## Computed Debye temperature, mean nearest-neighbour distance, band gap and effective electron mass for crystals that contain arsenic

We used VASP with r2SCAN to calculate the Debye temperature, mean nearest-neighbour distance, band gap and effective electron mass of 8 crystals that contain arsenic. The table shows the values.

| crystal | structure | elastic Debye temperature (K) | mean nearest-neighbour distance (Å) | band gap (eV) | electron mass (mₑ) |
|---|---|---|---|---|---|
| Sr3AsBr3 | Pm-3m | 232.9 | 3.1284 | 1.858 | 0.407 |
| In3AsP2 | I-4m2 | 283.9 | 2.5767 | 0.687 | 0.050 |
| MgGeAs2 | I-42d | 303.9 | 2.4823 | 1.194 | 0.104 |
| Al3GaSb3As | R3m | 309.3 | 2.5652 | 0.624 | 0.137 |
| Ga4InAs5 | I-4 | 325.7 | 2.4725 | 0.723 | 0.041 |
| MgSiAs2 | I-42d | 350.0 | 2.4237 | 1.522 | 0.345 |
| ZrCoAs | half-Heusler | 447.0 | 2.5133 | 1.363 | 2.216 |
| CaAs2O6 | P-31m | 593.1 | 1.8976 | 4.403 | 0.469 |

The Debye temperature tends to fall as the mean nearest-neighbour distance rises. An exception is ZrCoAs. Its mean nearest-neighbour distance is larger than that of Ga4InAs5 (2.5133 Å against 2.4725 Å), but its Debye temperature is higher: 447.0 K against 325.7 K. The Debye temperature is highest for CaAs2O6 and lowest for Sr3AsBr3.